Crystals that contain mercury compared by maximum zone-centre phonon frequency without LO shift and minimum direct gap

Using the unnamed code, the maximum zone-centre phonon frequency without LO shift and minimum direct gap of 8 crystals that contain mercury were calculated with r2SCAN. The results are set out in the table below.

```
crystal             max. phonon at Γ, no LO shift (cm⁻¹)  minimum direct gap (eV)
MgCdHg3Te5 (Imm2)                                 260.81                     0.39
Zn2CdHg2Te5 (Imm2)                                177.02                     0.49
Cd2HgSe2S (I-4m2)                                 251.18                     0.50
Cd3HgTe2Se2 (P3m1)                                186.04                     0.16
CaHgGeSe3 (P-6)                                   321.64                     1.54
MgCdHg3Se5 (Imm2)                                 288.31                     0.30
MgCdHg3S5 (Imm2)                                  347.33                     0.74
Mg2ZnHg3O6 (C2/m)                                 674.07                     2.11
```

Crystals with a higher maximum zone-centre phonon frequency without LO shift mostly have a larger minimum direct gap as well. Compare MgCdHg3Se5 with Zn2CdHg2Te5. The maximum zone-centre phonon frequency without LO shift of MgCdHg3Se5 is 288.31 cm⁻¹, that of Zn2CdHg2Te5 177.02 cm⁻¹, and yet the minimum direct gap of MgCdHg3Se5 (0.30 eV) is smaller than that of Zn2CdHg2Te5 (0.49 eV).